## Calculated Poisson's ratio, elastic constant C11 and elastic constant C44 for crystals of space group P4/mmm

We use VASP 6.6.1 to calculate, with PBEsol, the Poisson's ratio, elastic constant C11 and elastic constant C44 of 12 crystals of space group P4/mmm. The table collects the results.

```
crystal    Poisson's ratio  C11 (GPa)  C44 (GPa)
TiNbN2              0.2685      531.3        130
NaLaHf2O6           0.2900      348.1         63
BaSrTi2O6           0.2388      340.2        118
Ba2ZrPbO6           0.2574      276.8         71
FePbO2              0.2970      237.3         48
Hf2AlCu             0.3085      180.0         79
ZrAl                0.2745      168.8        102
NaPbO2              0.2703      163.4         50
Ca2MgSbN            0.1770      140.1         66
InCuAg2             0.3906      129.4         43
LuAlIn2             0.2733      116.9         38
CsRbH2              0.2061       48.8          6
```

Across the table, the Poisson's ratio and the elastic constant C44 vary without a clear pattern between them. Whether all of these crystals can be made remains open, since calculations of this kind do not settle it. Some exist only on paper.